Calculated values of transverse speed of sound, mean nearest-neighbour distance and bulk modulus follow for 9 crystals of space group Amm2 that contain nitrogen. Method: MACE-MPA-0. Program: MACE 0.3.16.

```
crystal     transverse speed of sound (km/s)  mean nearest-neighbour distance (Å)  bulk modulus (GPa)
Ga3BP3N                                2.924                                 2.01               65.60
TaW2CN2                                3.209                                 2.18              393.72
Ta3V2N5                                3.390                                 2.16              327.04
Ta2Nb3C2N3                             3.516                                 2.24              332.37
Zr3Ta5N8                               3.558                                 2.22              311.48
TaCr2CN2                               3.737                                 2.08              260.15
TaV2CN2                                3.747                                 2.13              328.96
TaMo2CN2                               3.808                                 2.18              402.27
Al3BP3N                                4.250                                 1.98              100.55
```

The transverse speed of sound ranges from 2.924 km/s for Ga3BP3N to 4.250 km/s for Al3BP3N. There is no clear trend between the transverse speed of sound and the mean nearest-neighbour distance here.